**Bismuth-doped crystals compared by gap between filled and empty levels, distance to the site's neighbours and change in volume per atom**

For 7 bismuth-doped crystals, the gap between filled and empty levels, distance to the site's neighbours and change in volume per atom below were computed with PBE+D3(BJ) using Quantum ESPRESSO.

| crystal | crystal structure | defect | gap between filled and empty levels (eV) | mean distance to neighbours (Å) | change in volume (%) |
|---|---|---|---|---|---|
| BaSnF4 | P4/nmm | Bi-doped, cell of 24 atoms | 0.000 | 2.3337 | -2.7 |
| Sb2TeSe2 | R3m | Bi-doped, +3% biaxial strain in the (0001) plane, cell of 35 atoms | 0.000 | 3.0477 | -0.6 |
| Sb2S3 | Pnma | Bi-doped, cell of 40 atoms | 1.169 | 2.7096 | 0.3 |
| SbSI | Pnma | Bi-doped, cell of 24 atoms | 1.551 | 2.7452 | 0.5 |
| Se | P3_121 | Bi-doped, cell of 27 atoms | 0.000 | 2.7522 | 0.6 |
| Sb2Te2S | P1 | Bi-doped, cell of 30 atoms | 0.212 | 2.7832 | 0.7 |
| CdH2O2 | P-3m1 | Bi-doped, cell of 45 atoms | 0.000 | 2.3914 | 3.4 |

These data show no clear trend of change in volume per atom with distance to the site's neighbours. Bi-doped CdH2O2 has the largest change in volume per atom in the table, 3.4 %, and Bi-doped BaSnF4 the smallest, -2.7 %.